**Calculated minimum optical phonon frequency, maximum zone-centre phonon frequency without LO shift and mean nearest-neighbour distance for crystals that contain nitrogen**

The table lists minimum optical phonon frequency, maximum zone-centre phonon frequency without LO shift and mean nearest-neighbour distance for 6 crystals that contain nitrogen. All values were calculated at the rVV10 level with the unnamed code.

| crystal | structure | min. optical phonon at Γ (cm⁻¹) | max. phonon at Γ, no LO shift (cm⁻¹) | mean nearest-neighbour distance (Å) |
|---|---|---|---|---|
| H4C9N2O | C2/m | 52.3 | 3098.9 | 1.2106 |
| H7C14IN2 | P-1 | 42.1 | 3117.1 | 1.2252 |
| H3C4N | P-1 | 31.2 | 3192.9 | 1.1630 |
| MnBN2 | P-6m2 | -27.2 | 1094.2 | 1.6377 |
| AlB2SbN2 | Cm | -95.5 | 1150.2 | 1.6663 |
| B3PN2 | P6_3/mmc | -369.9 | 1518.8 | 1.6189 |

A higher maximum zone-centre phonon frequency without LO shift mostly goes with a smaller mean nearest-neighbour distance. One exception: maximum zone-centre phonon frequency without LO shift is 3117.1 cm⁻¹ for H7C14IN2 and 3098.9 cm⁻¹ for H4C9N2O, while mean nearest-neighbour distance is 1.2252 Å for H7C14IN2 and 1.2106 Å for H4C9N2O, so the mean nearest-neighbour distance of H7C14IN2 is larger despite its higher maximum zone-centre phonon frequency without LO shift. The largest mean nearest-neighbour distance in the table is that of AlB2SbN2 (1.6663 Å), the smallest that of H3C4N (1.1630 Å). Imaginary phonon frequencies are stored as negative values. If a structure has at least one, it is not stable in the form listed. Whether each crystal can be synthesised is not determined by calculations of this kind, and some of them are hypothetical.